**Ionisation energy, mean nearest-neighbour distance, electron affinity and in-plane Young's modulus computed for single layers**

The following table gives calculated values of ionisation energy, mean nearest-neighbour distance, electron affinity and in-plane Young's modulus for 7 single layers. All calculations used PBE+D4 and were run in CP2K.

| crystal | ionisation energy (eV) | mean nearest-neighbour distance (Å) | electron affinity (eV) | in-plane Young's modulus (N/m) |
|---|---|---|---|---|
| InTe | 5.1 | 2.82 | 3.478 | 44.2 |
| InS | 6.6 | 2.54 | 4.719 | 54.8 |
| BiSbTe2Se | 5.2 | 2.99 | 4.372 | 57.7 |
| GaInSeS | 5.9 | 2.52 | 4.626 | 61.4 |
| Al2SeS | 6.0 | 2.38 | 3.942 | 79.2 |
| AlBP2 | 5.4 | 1.96 | 3.683 | 85.0 |
| BP | 5.3 | 1.85 | 4.422 | 139.6 |

A larger mean nearest-neighbour distance mostly goes with a lower in-plane Young's modulus in this table. The trend does not hold for every pair. BiSbTe2Se has the larger mean nearest-neighbour distance (2.99 Å against 2.82 Å), yet its in-plane Young's modulus is higher than that of InTe (57.7 N/m against 44.2 N/m). The mean nearest-neighbour distance is largest for BiSbTe2Se and smallest for BP, at 2.99 Å and 1.85 Å respectively.